For 7 point defects in crystals that contain nitrogen, the maximum atomic spin moment and maximum gap near the Fermi level were calculated with r2SCAN+rVV10 using VASP 6.6.1, and the results are collected in the table below.

| crystal | crystal structure | defect | max. spin moment of an atom (μB) | max. gap near the Fermi level (eV) |
|---|---|---|---|---|
| BN | R3m | H interstitial, cell of 65 atoms | 0.085 | 3.63 |
| ZnSiN2 | Pna2_1 | 25% Ga | 0.154 | 3.28 |
| HgCN2 | P2_1/c | Au-doped, cell of 32 atoms | 0.180 | 2.01 |
| Ba2H3NO6 | P-62m | Y-doped, cell of 24 atoms | 0.319 | 3.08 |
| PdN2O6 | P2_1/c | Si-doped, cell of 36 atoms | 0.498 | 0.75 |
| ReNCl4 | I4 | O-doped, cell of 24 atoms | 0.726 | 0.73 |
| MnC2S2N2 | P-1 | S vacancy, cell of 27 atoms | 4.434 | 2.12 |

On the whole, the maximum gap near the Fermi level is smaller where the maximum atomic spin moment is larger. The tendency does not hold for the S vacancy in MnC2S2N2 and Si-doped PdN2O6. The maximum atomic spin moment is 4.434 μB for the S vacancy in MnC2S2N2 and 0.498 μB for Si-doped PdN2O6, but the maximum gap near the Fermi level of the S vacancy in MnC2S2N2, 2.12 eV, is larger than the 0.75 eV of Si-doped PdN2O6. The largest maximum gap near the Fermi level in the table belongs to the H interstitial in BN, at 3.63 eV, while the smallest is that of O-doped ReNCl4, at 0.73 eV.